# Overview of the calculated minimum direct gaps of crystals that contain nitrogen

For 10 crystals that contain nitrogen, the minimum direct gaps were calculated with G0W0@PBE using VASP, and the results are given in the table. The calculations were carried out on structures that had already been relaxed with PBE+D3(BJ). The column of mean atomic masses is given by the formula of each crystal rather than by the calculations.

| crystal | mean atomic mass (u) | minimum direct gap (eV) |
|---|---|---|
| Al4PN3 (P-6m2) | 23 | 0.78 |
| LiInNCl (R3m) | 43 | 1.84 |
| GaN (P6_3mc) | 42 | 2.04 |
| Al2BAsN4 (Cm) | 24 | 2.46 |
| Al2InN3 (P-3m1) | 35 | 2.75 |
| GaN (zinc blende) | 42 | 2.77 |
| ZrBrN (Pmmn) | 62 | 2.88 |
| ZrNCl (Pmmn) | 47 | 2.96 |
| AlB2PN2 (Cm) | 18 | 3.02 |
| Al2GaBN4 (Cm) | 24 | 4.33 |

Values of the minimum direct gap range from 0.78 eV for Al4PN3 to 4.33 eV for Al2GaBN4. For the crystals considered here, mean atomic mass and minimum direct gap vary largely independently of each other. When the table is divided into the 3 crystals that contain boron and the others, mean minimum direct gaps of 3.27 eV and 2.29 eV are found, respectively. The synthesizability of these crystals is not addressed by calculations of this kind, and some are known only on paper.